The table below collects the maximum atomic spin moment and gap between filled and empty levels of 8 point defects in crystals that contain arsenic, all of which were calculated at the PBE+D3(BJ) level with VASP.

```
crystal    crystal structure                                                                defect  max. spin moment of an atom (μB)  gap between filled and empty levels (eV)
VAsO5                 Pmn2_1                                            Mo-doped, cell of 28 atoms                             0.578                                     0.341
AsPS3                 P2_1/c                                           P vacancy, cell of 39 atoms                             0.312                                     0.180
AlAs             zinc blende                                          As vacancy, cell of 31 atoms                             0.037                                     0.000
TiAsCl                  P3m1  As vacancy, +1% biaxial strain in the (0001) plane, cell of 26 atoms                             0.539                                     0.066
AsPN2F4                   Cm                                             C-doped, cell of 24 atoms                             0.381                                     1.044
NaBiAsBr                 R3m                                          As vacancy, cell of 27 atoms                             0.118                                     0.000
Hg3AsSe4I             P6_3mc                                             P-doped, cell of 36 atoms                             0.148                                     0.059
Si3As2O9              P6_3/m                                          As vacancy, cell of 27 atoms                             0.741                                     0.440
```

Of the crystals in the table, the As vacancy in Si3As2O9 has the largest maximum atomic spin moment, at 0.741 μB, while the As vacancy in AlAs has the smallest, at 0.037 μB. In most of these crystals a larger gap between filled and empty levels is matched by a larger maximum atomic spin moment, although this holds as a tendency rather than a rule. One departure from the trend concerns C-doped AsPN2F4 and Mo-doped VAsO5. Although the gap between filled and empty levels of C-doped AsPN2F4 is larger, at 1.044 eV compared with 0.341 eV, its maximum atomic spin moment is smaller, 0.381 μB against 0.578 μB.